The table below lists the transverse speed of sound, mean nearest-neighbour distance, Young's modulus and bulk modulus of 10 crystals of three elements, all calculated with PET-OMat-S in UPET.

```
crystal	transverse speed of sound (km/s)	mean nearest-neighbour distance (Å)	Young's modulus (GPa)	bulk modulus (GPa)
ZrVO4 (Pc)	4.0	1.94	219	191.0
Cu3AgPt2 (P3m1)	2.1	2.62	161	163.1
Al4SbAs3 (Pmm2)	3.1	2.51	92	62.0
NdIrGe3 (I4mm)	2.0	2.59	102	97.7
Co3Ni2Pt (I4_1/amd)	2.8	2.50	237	168.4
TiTaCu2 (Pmmm)	2.0	2.70	109	139.8
Ni2Cu2Ir (I4/mmm)	2.4	2.51	187	192.8
ZrVN2 (Pmm2)	4.9	2.16	402	260.9
Ga5P4N (Imm2)	3.6	2.23	135	83.0
CrW2O9 (Cmmm)	4.1	1.91	209	121.5
```

The mean transverse speed of sound is 2.2 km/s for the 3 crystals that contain copper and 3.5 km/s for all other crystals in the table. Crystals with a higher transverse speed of sound tend to have a smaller mean nearest-neighbour distance, although the trend is not without exceptions. Cu3AgPt2 and NdIrGe3 go against this trend. Cu3AgPt2 has the higher transverse speed of sound of the two (2.1 km/s against 2.0 km/s), yet its mean nearest-neighbour distance, 2.62 Å, is larger than that of NdIrGe3, 2.59 Å.